Computed formation energy and mean nearest-neighbour distance for a set of crystals of space group R3m

Calculations with PET-MAD-S 1.6 in UPET 0.3.1 give the formation energy and mean nearest-neighbour distance of the 9 crystals of space group R3m listed below. The column of mean atomic masses is derived from the formulas rather than computed.

| crystal | formation energy (eV/atom) | mean atomic mass (u) | mean nearest-neighbour distance (Å) |
|---|---|---|---|
| AlGa6Sb7 | -0.2411 | 92.7 | 2.6590 |
| Al2GaIn2As5 | -0.4600 | 72.8 | 2.4892 |
| MgSnP2 | -0.3433 | 51.2 | 2.4878 |
| Al3B2Sb3As2 | 0.0561 | 61.8 | 2.3667 |
| In2SbN | 0.1946 | 91.4 | 2.3423 |
| ZrMoSiC | -0.4566 | 56.8 | 2.3007 |
| MgSnSeC | 0.3116 | 58.5 | 2.2595 |
| YScGa2N4 | -1.0678 | 41.2 | 2.2099 |
| Ga2PN | -0.3122 | 46.1 | 2.0665 |

The largest mean nearest-neighbour distance belongs to AlGa6Sb7 (2.6590 Å), the smallest mean nearest-neighbour distance to Ga2PN (2.0665 Å). As a rule, though not without exceptions, a higher mean atomic mass goes with a larger mean nearest-neighbour distance in this table. The tendency does not hold for In2SbN and MgSnP2. The mean atomic mass of In2SbN is higher (91.4 u against 51.2 u), but its mean nearest-neighbour distance is smaller (2.3423 Å against 2.4878 Å).